Mean nearest-neighbour distance and band gap for a set of crystals with the zinc-blende structure

Using CP2K at the rev-vdW-DF2 level, we obtained the mean nearest-neighbour distance and band gap of 16 crystals with the zinc-blende structure, as listed below. The column of mean atomic masses follows from the composition alone and required no calculation.

```
crystal  mean atomic mass (u)  mean nearest-neighbour distance (Å)  band gap (eV)
BN                       12.4                                 1.57            4.6
AlN                      20.5                                 1.90            3.4
MoC                      54.0                                 2.03            0.0
TaC                      96.5                                 2.08            0.0
InN                      64.4                                 2.19            0.0
SnC                      65.4                                 2.21            1.1
BSb                      66.3                                 2.29            0.8
CuBr                     71.7                                 2.46            0.2
GaAs                     72.3                                 2.49            0.0
InP                      72.9                                 2.58            0.3
MgSe                     51.6                                 2.61            2.3
InAs                     94.9                                 2.68            0.0
AlSb                     74.4                                 2.70            1.2
GaSb                     95.7                                 2.70            0.0
InSb                    118.3                                 2.88            0.0
PbS                     119.6                                 2.89            0.7
```

Across the table, mean nearest-neighbour distance and mean atomic mass broadly rise together. Exceptions do occur. MgSe has a larger mean nearest-neighbour distance than TaC (2.61 Å against 2.08 Å), yet its mean atomic mass is lower (51.6 u against 96.5 u). At 2.89 Å, the mean nearest-neighbour distance of PbS is the largest in the table. That of BN, 1.57 Å, is the smallest. For InN 2.19 Å, InP 2.58 Å, InAs 2.68 Å, InSb 2.88 Å, each step down the group raises the mean nearest-neighbour distance.